For 8 elemental crystals, GPAW 26.7.0 calculations at the PBEsol+D3 level give the mean nearest-neighbour distance and density shown below.

| crystal | mean nearest-neighbour distance (Å) | density (g/cm³) |
|---|---|---|
| Au (bcc) | 2.81 | 19.2 |
| C (P6_3/mmc) | 1.53 | 3.6 |
| P (Cmce) | 2.24 | 3.0 |
| Sr (bcc) | 4.04 | 2.9 |
| Al (fcc) | 2.82 | 2.8 |
| Mg (I4/mmm) | 3.06 | 1.8 |
| Ca (bcc) | 3.74 | 1.7 |
| N (P4_2/mnm) | 1.10 | 1.2 |

The largest mean nearest-neighbour distance belongs to Sr (4.04 Å), the smallest to N (1.10 Å). Here mean nearest-neighbour distance says little about density. With almost equal mean nearest-neighbour distances, 2.81 Å and 2.82 Å, Au and Al still differ clearly in density: 19.2 g/cm³ against 2.8 g/cm³.